Listed below are 12 crystals that contain strontium. Their mean nearest-neighbour distance and band gap were calculated in GPAW with PBE.

```
crystal        structure  mean nearest-neighbour distance (Å)  band gap (eV)
Ba2SrHf4SnO12     I4/mmm                                2.258           3.41
SrCaTi2O6          Fm-3m                                2.120           1.87
NaSr2LiH6          Fm-3m                                2.079           1.78
Sr2TaAlO6         P4/mmm                                2.106           1.13
SrInBi          P6_3/mmc                                3.378           0.00
Sr2CuI2Cl4        I4/mmm                                2.621           0.00
SrPd                Cmcm                                3.006           0.00
SrAlP             P4/nmm                                2.528           0.00
SrHfRu2Ge2        Pmn2_1                                2.612           0.00
Sr3PbO             Pm-3m                                2.820           0.00
Ba3Sr2Al9            R3m                                3.031           0.00
Sr6ZnRu2O12         C2/m                                2.120           0.00
```

On the whole, the larger the band gap, the smaller the mean nearest-neighbour distance. For Ba2SrHf4SnO12 the band gap is larger than for Sr2TaAlO6 (3.41 eV, 1.13 eV), but the mean nearest-neighbour distance is larger (2.258 Å, 2.106 Å). Mean nearest-neighbour distance is largest for SrInBi (3.378 Å) and smallest for NaSr2LiH6 (2.079 Å). These calculations do not show whether all of these crystals can be made. Some exist only on paper.